Computed band gap and formation energy for selected crystals of space group P2_1/c that contain oxygen

The values in the table were not taken from experiment but calculated with PBEsol in VASP 6.6.1: they gave the band gap and formation energy of 9 crystals of space group P2_1/c that contain oxygen. The mean atomic mass needed no calculation of the kind described above, since it followed from the formula alone.

\begin{tabular}{lrrr}
\hline
crystal & band gap (eV) & mean atomic mass (u) & formation energy (eV/atom) \\
\hline
TiVO4 & 0.0 & 27.1 & -2.781 \\
LiAgCO3 & 1.9 & 29.1 & -1.350 \\
Zn2SiSnO6 & 2.1 & 37.4 & -1.875 \\
PbS2O5 & 3.6 & 43.9 & -1.276 \\
PbSe2O5 & 3.0 & 55.6 & -0.996 \\
IrRuO4 & 0.0 & 59.5 & -0.977 \\
PbTe2O5 & 2.6 & 67.8 & -1.121 \\
HfTiPb2O6 & 1.3 & 73.7 & -2.522 \\
TaSbO & 0.0 & 106.2 & -1.040 \\
\hline
\end{tabular}

Knowing the mean atomic mass of a crystal in this set did not tell us much about its band gap. Averaged over the 4 crystals that contain lead, the band gap was 2.6 eV. The remaining crystals averaged 0.8 eV.